### Table of elastic constant C44 and band gap for crystals that contain germanium

The following table contains the elastic constant C44 and band gap of 8 crystals that contain germanium. These values were obtained by calculation with PBEsol, run in VASP.

```
crystal            C44 (GPa)  band gap (eV)
Ge5C3 (P-43m)            120            0.0
ZrPtGe2 (P4/nmm)          87            0.0
Zr2Si3GeN8 (R3m)          87            1.2
Nb2Ge (CdI2 type)         73            0.0
CdGeAs2 (I-42d)           38            0.0
Cs2Ge2O3 (R-3m)           11            0.9
K2GeF6 (P-3m1)             7            6.0
Cs2GeF6 (Fm-3m)            7            6.3
```

A smaller band gap was usually found in the crystals whose elastic constant C44 was higher. This tendency did not hold for Zr2Si3GeN8 and CdGeAs2. Although Zr2Si3GeN8 had the higher elastic constant C44 (87 GPa against 38 GPa), its band gap of 1.2 eV was larger than the 0.0 eV of CdGeAs2.